**Calculated work function, mean nearest-neighbour distance and surface energy of films with (001) faces**

We begin with a table of 8 films with (001) faces, giving the work function, mean nearest-neighbour distance and surface energy of each as calculated with PBE in the program CP2K 2026.2.

```
crystal       crystal structure    film  work function (eV)  mean nearest-neighbour distance (Å)  surface energy (J/m²)
Ta2NbC3(001)               Immm   9.5 Å                 4.1                                 2.17                  3.440
TiIrSi2(001)             P2_1/m  12.0 Å                 5.0                                 2.43                  1.838
TiC(001)              rock salt   4.3 Å                 3.8                                 2.10                  1.834
ScZr2C3(001)             I4/mmm  13.8 Å                 4.5                                 2.31                  1.708
TiGe2(001)                 Fddd   6.6 Å                 4.2                                 2.66                  1.546
NiIrGe(001)              P4/nmm   6.1 Å                 4.8                                 2.58                  1.441
PtGe(001)                  Pnma   9.1 Å                 4.7                                 2.52                  1.110
CaSi(001)                  Cmcm   7.7 Å                 3.6                                 2.75                  0.841
```

The mean nearest-neighbour distance is largest for CaSi(001) (2.75 Å) and smallest for TiC(001) (2.10 Å). The surface energy and the mean nearest-neighbour distance broadly move in opposite directions: the crystals with a higher surface energy are, for the most part, those with a smaller mean nearest-neighbour distance. Compare TiGe2(001) with PtGe(001). The surface energy of TiGe2(001) is higher (1.546 J/m² against 1.110 J/m²), while its mean nearest-neighbour distance is larger (2.66 Å against 2.52 Å).